## Density of states near the Fermi level, density and lattice parameter a in a set of crystals of space group I4_1/amd that contain nitrogen

The table below lists the density of states near the Fermi level, density and lattice parameter a of 6 crystals of space group I4_1/amd that contain nitrogen, as calculated with PBE in CP2K 2026.2.

```
crystal  DOS within 0.2 eV of the Fermi level (states/eV per atom)  density (g/cm³)  a (Å)
W2N                                                          0.559             17.5  4.284
Ta2N                                                         0.399             15.8  4.405
Mo2N                                                         0.706              9.4  4.260
TiNbN2                                                       0.478              6.8  4.354
V2N                                                          0.922              5.9  4.007
Ti2N                                                         0.442              4.8  4.153
```

The lattice parameter a ranges from 4.007 Å for V2N to 4.405 Å for Ta2N. On the whole, the crystals with the larger lattice parameter a are also those with the higher density. An exception is Ta2N. Its lattice parameter a of 4.405 Å exceeds the 4.284 Å of W2N, but its density, 15.8 g/cm³, is lower than that of W2N, 17.5 g/cm³.